Below, 15 crystals that contain cadmium are compared by their band gap, mean nearest-neighbour distance, density and formation energy, each calculated with LDA as implemented in CP2K.

\begin{tabular}{lrrrr}
\hline
crystal & band gap (eV) & mean nearest-neighbour distance (Å) & density (g/cm³) & formation energy (eV/atom) \\
\hline
Cs2CdCl2F2 (P4/mmm) & 3.2 & 2.58 & 4.32 & -2.24 \\
K2CdCl2F2 (P4/mmm) & 3.2 & 2.49 & 2.96 & -2.21 \\
Na2CdCl2F2 (P4/mmm) & 2.6 & 2.43 & 2.87 & -1.99 \\
V2Cd2O7 (C2/m) & 2.3 & 1.79 & 4.87 & -2.13 \\
CdPbI4 (P3m1) & 1.7 & 3.07 & 6.27 & -0.95 \\
MgCdSe2 (Cm) & 1.3 & 2.57 & 4.58 & -0.85 \\
Cd2SeS (I2\_12\_12\_1) & 0.6 & 2.54 & 5.38 & -0.60 \\
Zn5CdS5O (P3m1) & 0.5 & 2.23 & 4.66 & -0.91 \\
Cd2TeSe (I-42d) & 0.5 & 2.67 & 5.89 & -0.45 \\
CdSnO2 (P2\_1/m) & 0.4 & 2.10 & 6.66 & -1.20 \\
ZnCdO2 (P4/mmm) & 0.0 & 2.09 & 7.45 & -1.09 \\
NaYCdN2 (P-4m2) & 0.0 & 2.37 & 4.44 & -0.52 \\
CaCd (CsCl type) & 0.0 & 3.22 & 4.91 & -0.39 \\
Cd3Se2S (P-3m1) & 0.0 & 2.75 & 6.92 & -0.49 \\
Cd6Te2Se3S (C2/m) & 0.0 & 2.76 & 7.16 & -0.39 \\
\hline
\end{tabular}

Broadly, crystals with a higher density tend to have a smaller band gap. CdPbI4 does not fit this tendency: its density is higher than that of NaYCdN2 (6.27 g/cm³ against 4.44 g/cm³), yet its band gap is larger (1.7 eV against 0.0 eV). V2Cd2O7 and CaCd have nearly the same density (4.87 g/cm³ and 4.91 g/cm³), yet their band gap values differ clearly, at 2.3 eV and 0.0 eV. Because LDA usually underestimates volumes slightly, the densities it gives are usually slightly too high.